Mean nearest-neighbour distance and density of crystals that contain indium

The table lists the mean nearest-neighbour distance and density of 9 crystals that contain indium, calculated with PET-OMAD-S in UPET. The column for mean atomic mass is derived from the formula alone.

\begin{tabular}{lrrrr}
\hline
crystal & structure & mean nearest-neighbour distance (Å) & mean atomic mass (u) & density (g/cm³) \\
\hline
In3AsP2 & Cm & 2.56 & 80 & 5.1 \\
La3GaIn4 & I4/mcm & 3.05 & 118 & 7.2 \\
CsInS2 & R-3m & 2.85 & 78 & 4.9 \\
In4Ni6AgPd & Pmm2 & 2.52 & 85 & 8.8 \\
In5Cl9 & R-3c & 2.65 & 64 & 3.9 \\
Al2InSbN2 & I-4m2 & 2.10 & 53 & 5.2 \\
YIn2Cu3O6 & C2/m & 1.91 & 50 & 5.9 \\
InPO4 & Pnma & 1.63 & 35 & 4.6 \\
AlIn3SbP3 & Pmm2 & 2.49 & 73 & 4.7 \\
\hline
\end{tabular}

As a rule, a larger mean nearest-neighbour distance goes with a higher mean atomic mass in this table. One exception: CsInS2 has a larger mean nearest-neighbour distance than In4Ni6AgPd (2.85 Å against 2.52 Å), while its mean atomic mass is lower (78 u against 85 u). La3GaIn4 has the largest mean nearest-neighbour distance in the table (3.05 Å), and InPO4 has the smallest (1.63 Å).